# Crystals of space group P-3m1 that contain nitrogen: lattice parameter a and density

For each of 14 crystals of space group P-3m1 that contain nitrogen, the file records the lattice parameter a and density as calculated with LDA using VASP.

| crystal | a (Å) | density (g/cm³) |
|---|---|---|
| SrMg2N2 | 3.571 | 3.95 |
| Zr2RuN3 | 3.246 | 8.41 |
| Li2ZrN2 | 3.239 | 4.54 |
| Zr2NbN3 | 3.174 | 7.81 |
| Sc5GaN6 | 3.120 | 4.93 |
| HfNbN2 | 3.019 | 11.63 |
| HfTi3AlN3 | 2.995 | 7.12 |
| Al2InN3 | 2.981 | 6.14 |
| ZrMoN2 | 2.921 | 8.36 |
| HfMoN2 | 2.908 | 11.97 |
| Ti3WN4 | 2.850 | 8.41 |
| TiMo3N4 | 2.820 | 8.49 |
| TiMoN2 | 2.816 | 7.55 |
| B2AsN | 2.679 | 4.05 |

The density of a crystal here gives little indication of its lattice parameter a. Of the crystals listed, B2AsN has the smallest lattice parameter a (2.679 Å) and SrMg2N2 the largest (3.571 Å). Of the crystals in the table, 4 contain molybdenum. Their mean lattice parameter a is 2.866 Å, whereas the others average 3.087 Å.